For 13 crystals that contain titanium, the product of resistivity and mean free path and transverse speed of sound were calculated with r2SCAN in the unnamed plane-wave code and collected in the table below.

| crystal | structure | resistivity × mean free path (×10⁻¹⁶ Ω m²) | transverse speed of sound (km/s) |
|---|---|---|---|
| Ti2NbC2N | I4mm | 9.253 | 5.9 |
| TiNbCN | P4/mmm | 7.085 | 5.5 |
| TiTaCN | P4/mmm | 7.091 | 4.5 |
| Li2TiAl | Heusler | 14.908 | 4.5 |
| HfTiN2 | P4/mmm | 6.336 | 4.3 |
| HfTiSi4 | F222 | 12.194 | 4.3 |
| Hf2TiCN2 | P-3m1 | 9.815 | 4.1 |
| ZrTiN | Pmn2_1 | 14.751 | 4.1 |
| TiMoN | I4_1md | 13.395 | 3.7 |
| Ti2CuRu | P4/mmm | 9.239 | 3.1 |
| TiAlIr | I4mm | 15.044 | 2.9 |
| TiZn3 | Cu3Au type | 9.098 | 2.6 |
| TiAlRuW | F-43m | 7.156 | 2.4 |

Between the product of resistivity and mean free path and the transverse speed of sound, the table revealed no consistent tendency.